Tellurium vacancies in crystals that contain tellurium: maximum shift of a host atom and defect formation energy

For 14 tellurium vacancies in crystals that contain tellurium, the maximum shift of a host atom and defect formation energy were computed at the PET-MAD-S 1.6 level with UPET 0.3.1. The results are collected in the table.

| crystal | crystal structure | defect | max. shift of a host atom (Å) | defect formation energy (eV) |
|---|---|---|---|---|
| Ga2TeS2 | I4_1md | Te vacancy, cell of 39 atoms | 0.483 | 2.48 |
| Hg4TeS3 | P-43m | Te vacancy, cell of 31 atoms | 0.903 | 1.54 |
| PdTe | P4_2/m | Te vacancy, cell of 31 atoms | 0.547 | 2.74 |
| MgZnTe2 | P3m1 | Te vacancy (next to 3 Mg and 1 Zn), cell of 35 atoms | 0.657 | 3.70 |
| Ga2TeSe | – | Te vacancy (site 3 of 3), sheet, cell of 35 atoms | 0.628 | 2.49 |
| ZnHg4Te5 | R3m | Te vacancy (site 3 of 5), cell of 29 atoms | 2.541 | 1.61 |
| Cd2TeSe | C222 | Te vacancy, −3.6% biaxial strain in the (110) plane, cell of 31 atoms | 0.681 | 2.64 |
| GeSb2Te3Se | – | Te vacancy (next to 3 Ge), sheet, cell of 27 atoms | 0.707 | 1.39 |
| HfTeSe | – | Te vacancy, sheet, cell of 35 atoms | 0.414 | 1.75 |
| Cs3TeF | Pm-3m | Te vacancy, cell of 34 atoms | 0.283 | 4.22 |
| CuTe2 | Pa-3 | Te vacancy, cell of 23 atoms | 0.211 | 0.83 |
| Pb3TeSe2 | P2/m | Te vacancy, cell of 23 atoms | 0.550 | 2.21 |
| ZnCdTeSe | P3m1 | Te vacancy, cell of 35 atoms | 1.118 | 3.34 |
| Ge2SnTe3 | Cm | Te vacancy (site 3 of 3), cell of 23 atoms | 0.602 | 2.08 |

No clear relation between the defect formation energy and the maximum shift of a host atom is apparent in this table.